Tabulated band gaps of crystals that contain phosphorus

Calculations with rVV10 in Quantum ESPRESSO provided the band gaps of 7 crystals that contain phosphorus, which are listed in the table below. All calculations start from structures relaxed beforehand with r2SCAN. The mean atomic mass follows from the chemical formula, so it does not depend on the calculations. The calculations say nothing about whether these crystals can all be made. Some of them exist only on paper.

```
crystal    structure  band gap (eV)  mean atomic mass (u)
GaP         wurtzite           1.34                 50.35
Al4SbAsP2      I-42m           1.00                 45.82
AlIn5P6           Cm           0.81                 65.58
Ga4SbAsP2      I-42m           0.50                 67.19
Hg3Sb2P4       P-43m           0.00                107.69
Zn3Sb2P4       P-43m           0.00                 62.62
In4SbAsP2       Pmm2           0.00                 89.74
```

A crystal with a larger band gap usually has a lower mean atomic mass, with some exceptions. The comparison of Ga4SbAsP2 with Zn3Sb2P4 departs from the trend: the band gap is 0.50 eV for Ga4SbAsP2 and 0.00 eV for Zn3Sb2P4, but the mean atomic mass is 67.19 u and 62.62 u, so Ga4SbAsP2 has the higher value.